# Computed change in volume per atom, maximum atomic spin moment and gap between filled and empty levels, point defects in crystals that contain silicon

The table lists the change in volume per atom, maximum atomic spin moment and gap between filled and empty levels of 12 point defects in crystals that contain silicon, calculated with r2SCAN+D3(BJ)-ATM in the unnamed plane-wave code.

| crystal | crystal structure | defect | change in volume (%) | max. spin moment of an atom (μB) | gap between filled and empty levels (eV) |
|---|---|---|---|---|---|
| HfSiO4 | I4_1/amd | 25% V | -2.58 | 0.980 | 1.14 |
| Si3N4 | P31c | Au-doped, cell of 28 atoms | 3.25 | 0.441 | 0.04 |
| ZrSiO4 | I4_1/amd | As-doped, cell of 48 atoms | 3.48 | 0.332 | 1.33 |
| Mg2SiO4 | P-3m1 | 25% In | 4.01 | 0.270 | 0.00 |
| Bi2SiO5 | Cmc2_1 | Sb-doped, cell of 32 atoms | 5.50 | 0.187 | 0.62 |
| MgCu2SiS4 | Pmn2_1 | Sb-doped, cell of 32 atoms | 3.24 | 0.177 | 0.28 |
| ZnCu2SiS4 | Pmn2_1 | As-doped, cell of 32 atoms | 1.11 | 0.177 | 0.03 |
| CdSiAs2 | I-42d | Au-doped, cell of 40 atoms | -0.63 | 0.143 | 0.00 |
| SiS2 | P2_1/c | Ga-doped, cell of 36 atoms | 0.05 | 0.124 | 0.00 |
| Si2N2O | Cmc2_1 | H-doped, cell of 60 atoms | 0.77 | 0.114 | 1.44 |
| SiO2 | I-42d | Br-doped, cell of 24 atoms | 8.61 | 0.087 | 1.41 |
| Ba3SiO5 | I4/mcm | B-doped, cell of 72 atoms | -1.02 | 0.078 | 0.00 |

No clear link between maximum atomic spin moment and change in volume per atom appears in these data.